## The volume per atom and minimum direct gap of crystals of two elements

This section turns to 14 crystals of two elements, whose volume per atom and minimum direct gap were computed with rVV10 as implemented in Quantum ESPRESSO 7.5 and are listed in the table that follows. The mean atomic mass listed in the table is not a result of the calculations but follows directly from the chemical formula.

```
crystal  structure  volume per atom (Å³)  mean atomic mass (u)  minimum direct gap (eV)
PbSe     rock salt                 30.29                143.09                    0.356
SiGe           R3m                 22.07                 50.36                    0.693
BP            Fmm2                 16.99                 20.89                    0.869
GaP       P6_3/mmc                 25.28                 50.35                    0.909
GaP       wurtzite                 20.99                 50.35                    1.239
MoSe2     P6_3/mmc                 21.27                 84.63                    1.308
MoSe2          R3m                 21.24                 84.63                    1.371
ZrS2     CdI2 type                 23.05                 51.78                    1.391
GaN           Fmm2                 14.26                 41.87                    1.440
GaN       wurtzite                 11.93                 41.87                    1.539
Se2C        rutile                 28.91                 56.65                    1.976
PbBr2    CdI2 type                 35.09                122.34                    2.187
SiC       wurtzite                 10.71                 20.05                    4.051
BN        wurtzite                  6.06                 12.41                    8.236
```

As a rough tendency, rather than a strict rule, the mean atomic mass is higher for those crystals whose volume per atom is larger. An exception can be seen in GaP (P6_3/mmc) compared with MoSe2 (R3m), since GaP (P6_3/mmc) has a larger volume per atom (25.28 Å³ as opposed to 21.24 Å³) but a lower mean atomic mass (50.35 u as opposed to 84.63 u). Likewise, ZrS2 has a larger volume per atom than MoSe2 (P6_3/mmc), with 23.05 Å³ as opposed to 21.27 Å³, but its mean atomic mass is lower: 51.78 u for ZrS2 and 84.63 u for MoSe2 (P6_3/mmc). The largest volume per atom in the table is found for PbBr2, namely 35.09 Å³, and the smallest for BN, namely 6.06 Å³.